# Crystals that contain aluminium: volume per atom, maximum atomic spin moment and formation energy

Using VASP 6.6.1 with PBEsol, we calculated the volume per atom, maximum atomic spin moment and formation energy of 9 crystals that contain aluminium. The results are tabulated here. Mean atomic masses follow directly from the chemical formulae and were not computed.

```
crystal               volume per atom (Å³)  max. spin moment of an atom (μB)  mean atomic mass (u)  formation energy (eV/atom)
V3Al (Pm-3n)                        13.423                              0.16                    45                       -0.13
Al6Co2Ni (P-31m)                    13.387                              0.58                    38                       -0.24
Ce2AlRuO6 (P4/mmm)                  11.162                              0.82                    50                       -2.62
Mn6AlSnC2 (P4/mmm)                  10.990                              1.20                    50                       -0.19
Ti2CrAl12Mo (P4/mmm)                14.966                              1.77                    35                       -0.32
MnZn2Al2Ni3 (P4mm)                  11.896                              2.46                    52                       -0.37
LiAlCo2O4 (C2/m)                     8.421                              2.51                    27                       -1.64
MnAl2ReSn2 (P-4m2)                  17.890                              2.65                    89                       -0.03
MnAl2 (fluorite)                    16.643                              2.71                    36                        0.14
```

With 0.14 eV/atom, the formation energy of MnAl2 is the highest in the set. At the other end, Ce2AlRuO6 has -2.62 eV/atom. Crystals with a larger volume per atom tend to have a higher formation energy as well. An exception is Ti2CrAl12Mo, whose volume per atom of 14.966 Å³ exceeds that of Mn6AlSnC2 (10.990 Å³), yet whose formation energy (-0.32 eV/atom) is lower than that of Mn6AlSnC2 (-0.19 eV/atom). Despite similar volumes per atom, 11.162 Å³ for Ce2AlRuO6 and 10.990 Å³ for Mn6AlSnC2, their formation energies differ clearly: -2.62 eV/atom against -0.19 eV/atom. Crystals that contain manganese (4 in total) have a mean formation energy of -0.11 eV/atom, against -0.99 eV/atom for the others.